### Table of calculated bulk modulus and lattice parameter a: crystals with the cubic perovskite structure

Calculations with MACE-MPA-0+D3(BJ) in MACE 0.3.16 were carried out for 8 crystals with the cubic perovskite structure. The resulting bulk modulus and lattice parameter a are summarized in the table.

\begin{tabular}{lrr}
\hline
crystal & bulk modulus (GPa) & a (Å) \\
\hline
RbPbI3 & 17.7 & 6.2992 \\
CsZnCl3 & 40.8 & 4.9945 \\
BaZrO3 & 156.3 & 4.2332 \\
SrZrO3 & 161.9 & 4.1742 \\
CaZrO3 & 167.8 & 4.1396 \\
SrSnO3 & 147.7 & 4.0833 \\
SrTiO3 & 179.9 & 3.9174 \\
CaTiO3 & 186.6 & 3.8634 \\
\hline
\end{tabular}

Values of the bulk modulus range from 17.7 GPa for RbPbI3 to 186.6 GPa for CaTiO3. Crystals with a larger lattice parameter a tend to have a lower bulk modulus. The tendency does not hold for SrZrO3 and SrSnO3. With a lattice parameter a of 4.1742 Å, SrZrO3 exceeds SrSnO3 (4.0833 Å), but its bulk modulus, 161.9 GPa, is higher than that of SrSnO3, 147.7 GPa. The bulk modulus diminishes monotonically as one element is moved down its group: CaZrO3 167.8 GPa, SrZrO3 161.9 GPa, BaZrO3 156.3 GPa.